Using VASP with PBE, the c-axis Drude plasma energy, maximum atomic spin moment, c-axis product of resistivity and mean free path and density were calculated for 9 crystals of space group P4/mmm that contain cobalt. The table shows the results.

```
crystal,c-axis Drude plasma energy (eV),max. spin moment of an atom (μB),c-axis product of resistivity and mean free path (×10⁻¹⁶ Ω m²),density (g/cm³)
TiAl2Co,4.511,0.084,10.232,4.808
Ti2AlCo,3.626,0.374,12.147,5.133
CoNiB2,5.431,0.574,9.740,7.373
AlCo2Cu,3.752,0.663,10.808,7.513
CoRu,7.528,0.771,4.106,10.889
Co2IrRu,7.191,0.869,4.573,13.756
Co2NiAg,6.436,1.778,5.500,9.359
CoPt,6.355,1.905,7.181,15.635
Mn2CoNi,4.230,3.286,12.477,7.790
```

At the top of the range of maximum atomic spin moment is Mn2CoNi with 3.286 μB. At the bottom is TiAl2Co with 0.084 μB. In most cases, a crystal with a larger maximum atomic spin moment also has a higher density. Compare Mn2CoNi with Co2IrRu. The maximum atomic spin moment of Mn2CoNi is larger (3.286 μB against 0.869 μB), while its density is lower (7.790 g/cm³ against 13.756 g/cm³).